# Effective electron mass, effective hole mass and band gap in a set of crystals that contain silicon

Below you'll find effective electron mass, effective hole mass and band gap of 15 crystals that contain silicon, as calculated with RPBE in SIESTA 5.4.2. Before these runs, all structures were relaxed with PBEsol. The column for mean atomic mass doesn't depend on the calculations at all, only on the formula. Some of the crystals listed exist only on paper, and calculations of this kind do not settle whether all of them can be made.

\begin{tabular}{lrrrrr}
\hline
crystal & structure & electron mass (mₑ) & hole mass (mₑ) & band gap (eV) & mean atomic mass (u) \\
\hline
CdCu2SiSe4 & I-4 & 0.105 & 0.254 & 0.773 & 72.9 \\
Si2Ge3Sn & I-4m2 & 0.151 & 0.093 & 0.359 & 65.5 \\
Si9Ge5 & R3m & 0.284 & 0.183 & 0.457 & 44.0 \\
SiGe3O8 & Immm & 0.310 & 1.322 & 2.209 & 31.2 \\
SnSiO4 & I4\_1/amd & 0.314 & 2.328 & 2.167 & 35.1 \\
SiGeO4 & I4\_1md & 0.379 & 1.321 & 2.989 & 27.5 \\
Hf3Si2GeN8 & Pm & 0.405 & 1.585 & 2.133 & 55.5 \\
Si3GeO8 & Immm & 0.456 & 1.287 & 3.801 & 23.7 \\
Zr3Si2GeN8 & Pm & 0.460 & 1.442 & 1.746 & 36.8 \\
SnSiO4 & C222\_1 & 0.589 & 3.528 & 3.143 & 35.1 \\
Si2GeSnO8 & C2 & 0.663 & 3.211 & 3.530 & 31.3 \\
Si4GeSnO12 & C2 & 0.816 & 3.617 & 3.853 & 27.5 \\
Si3GeO8 & C2 & 0.863 & 2.463 & 4.847 & 23.7 \\
HfSi3O8 & P3 & 0.913 & 1.520 & 5.569 & 32.6 \\
TiNi4SiO8 & F-43m & 1.884 & 1.604 & 1.039 & 31.3 \\
\hline
\end{tabular}

The largest effective electron mass in the table belongs to TiNi4SiO8 at 1.884 mₑ, and the smallest to CdCu2SiSe4 at 0.105 mₑ. Crystals with a larger effective hole mass mostly have a larger effective electron mass as well, though not in every case. SnSiO4 (I4_1/amd) goes against this: its effective hole mass is larger than that of Zr3Si2GeN8 (2.328 mₑ against 1.442 mₑ), yet its effective electron mass is smaller, 0.314 mₑ against 0.460 mₑ. One more exception concerns SnSiO4 (C222_1) and HfSi3O8. The effective hole mass is 3.528 mₑ for SnSiO4 (C222_1) and 1.520 mₑ for HfSi3O8, so the effective hole mass of SnSiO4 (C222_1) is larger. Even so, SnSiO4 (C222_1) ends up with an effective electron mass of 0.589 mₑ, which is smaller than the 0.913 mₑ of HfSi3O8.